The table lists the substitution energy and maximum gap near the Fermi level of 16 cobalt-doped crystals. All values were calculated with r2SCAN in the unnamed plane-wave code.

\begin{tabular}{lrrrr}
\hline
crystal & crystal structure & defect & substitution energy (eV) & max. gap near the Fermi level (eV) \\
\hline
Cu3PSe4 & Pmn2\_1 & Co-doped, cell of 32 atoms & 0.41 & 0.2 \\
Si & Cmcm & Co-doped, cell of 60 atoms & 2.16 & 0.3 \\
Si13Sn & R3 & Co-doped, cell of 28 atoms & 1.87 & 0.3 \\
Cu2ZnSnS4 & I-4 & Co-doped, cell of 32 atoms & 0.79 & 0.5 \\
Ba2LaRuO6 & P-1 & Co-doped, cell of 40 atoms & 2.00 & 0.5 \\
GaP & zinc blende & Co-doped, cell of 54 atoms & 1.61 & 0.5 \\
InCuO2 & R-3m & Co-doped, cell of 28 atoms & 1.95 & 0.6 \\
BiFeO3 & R3c & Co-doped, cell of 30 atoms & 1.56 & 0.6 \\
GaInO3 & P6\_3/mmc & Co-doped, cell of 40 atoms & 3.00 & 0.7 \\
AlCuO2 & P6\_3/mmc & Co-doped, cell of 32 atoms & 4.65 & 1.3 \\
LiAlO2 & P4\_12\_12 & Co-doped, cell of 32 atoms & 5.89 & 1.4 \\
GeO2 & Pbcn & Co-doped, cell of 24 atoms & 3.33 & 1.5 \\
Sc3In2N5 & C2/m & Co-doped, cell of 30 atoms & 1.09 & 1.5 \\
LiH & rock salt & Co-doped, cell of 54 atoms & 1.02 & 1.7 \\
ZnS & R3m & Co-doped, cell of 30 atoms & 1.06 & 1.8 \\
SiN2 & Pa-3 & Co-doped, cell of 48 atoms & 3.12 & 2.6 \\
\hline
\end{tabular}

For these crystals, the maximum gap near the Fermi level cannot be told from the substitution energy. No clear relation is found. The maximum gap near the Fermi level ranges from 0.2 eV for Co-doped Cu3PSe4 to 2.6 eV for Co-doped SiN2. The defect energies are for neutral defects, with atoms exchanged with the pure elements.